Computed effective hole masses of selected crystals of three elements

We calculated the effective hole masses of 7 crystals of three elements with PBE, using CP2K 2026.2. The results are summarized in the table. The structures used here come from an earlier relaxation with PBEsol. The mean atomic mass is not a result of the calculations. It follows directly from the formula.

```
crystal,structure,hole mass (mₑ),mean atomic mass (u)
W2MoO9,Cmmm,1.861,50.6
AlBP2,P-4m2,0.318,24.9
TiSiC2,P6_3mc,0.647,25.0
MgZn5S6,P3m1,0.479,45.3
NbFeO4,Cmmm,1.009,35.5
TaSbO5,P2/m,1.659,54.7
Y2ReO5,P4/n,1.761,55.5
```

In most cases, a crystal whose effective hole mass is larger also has a higher mean atomic mass. One exception is W2MoO9. Its effective hole mass of 1.861 mₑ is larger than the 1.659 mₑ of TaSbO5, but its mean atomic mass, 50.6 u, is lower than that of TaSbO5, 54.7 u.

Taking only the 4 crystals that contain oxygen, the effective hole mass averages 1.573 mₑ. The remaining crystals average 0.481 mₑ. At 1.861 mₑ, the effective hole mass of W2MoO9 is the largest in the set. At the other end is AlBP2, with 0.318 mₑ.